Band gaps for a set of crystals that contain germanium

Collected here are the band gaps of 17 crystals that contain germanium, as obtained from HSE06@PBE calculations in GPAW 26.7.0. Structural relaxation had already been done with LDA, and the calculations use those structures. The mean atomic mass follows from the chemical formula alone and is not a result of the calculations. Some of these crystals exist only on paper, and calculations like these do not show which of them can be made.

| crystal | band gap (eV) | mean atomic mass (u) |
|---|---|---|
| RuGe (P2_13) | 0.3 | 86.8 |
| Si4GeSn5 (Imm2) | 0.9 | 77.9 |
| SiGe (R-3m) | 1.0 | 50.4 |
| Si5Ge3 (Amm2) | 1.0 | 44.8 |
| SiGeSn2N4 (Pmc2_1) | 1.0 | 49.3 |
| GeSnN2 (Ima2) | 1.1 | 54.8 |
| CsGe3P3 (Pmc2_1) | 1.3 | 63.4 |
| YNbSiGeS8 (I-4m2) | 1.6 | 44.9 |
| Ge3SnO8 (C2/m) | 3.4 | 38.7 |
| Ge3N4 (Fd-3m) | 3.4 | 39.1 |
| Hf2SiGeO8 (C2/m) | 3.6 | 48.8 |
| GeO2 (P4_2/mnm) | 3.8 | 34.9 |
| Zr3GeO8 (Pmm2) | 3.8 | 39.5 |
| Si2GeN4 (R3m) | 4.0 | 26.4 |
| HfGe2SnO8 (P-1) | 4.1 | 47.5 |
| Na2GeO3 (Cmc2_1) | 5.1 | 27.8 |
| SiGeO4 (P2_1) | 6.3 | 27.5 |

In most cases, a crystal with a higher mean atomic mass has a smaller band gap. HfGe2SnO8 and Ge3SnO8 run against this tendency: the mean atomic mass of HfGe2SnO8 is higher (47.5 u against 38.7 u), yet its band gap is larger (4.1 eV against 3.4 eV).

Further, the band gap of CsGe3P3 (1.3 eV) is larger than that of Si5Ge3 (1.0 eV), even though CsGe3P3 has the higher mean atomic mass of the two, with 63.4 u against 44.8 u. A mean band gap of 4.3 eV is found for the 7 crystals that contain oxygen, compared with 1.6 eV for the others. Close in mean atomic mass (49.3 u and 48.8 u), the crystals SiGeSn2N4 and Hf2SiGeO8 are far apart in band gap, at 1.0 eV and 3.6 eV.